Density of states near the Fermi level, volume per atom and density across a set of crystals of three elements

Each row of the table is one of 8 crystals of three elements, and the columns give the density of states near the Fermi level, volume per atom and density. These values were obtained by calculation with PBEsol in VASP.

| crystal | structure | DOS within 0.2 eV of the Fermi level (states/eV per atom) | volume per atom (Å³) | density (g/cm³) |
|---|---|---|---|---|
| Os2N3F3 | C2 | 0.295 | 12.2 | 8.164 |
| Ni3PtRu4 | P4/mmm | 1.439 | 12.5 | 12.881 |
| BeGaPt2 | Heusler | 0.463 | 13.1 | 14.838 |
| Ti2WSi6 | C222 | 0.278 | 13.6 | 6.085 |
| Cu5AuSn2 | Pmm2 | 0.265 | 14.7 | 10.616 |
| InCu5Sn2 | Pmm2 | 0.294 | 15.9 | 8.751 |
| CsAuO2 | P6_3/mmc | 0.432 | 16.5 | 9.078 |
| TaNbGe | P3m1 | 0.518 | 17.7 | 10.805 |

If you look for a link between volume per atom and density of states near the Fermi level here, you will not find a clear one. For volume per atom, the table runs from 12.2 Å³ for Os2N3F3 up to 17.7 Å³ for TaNbGe.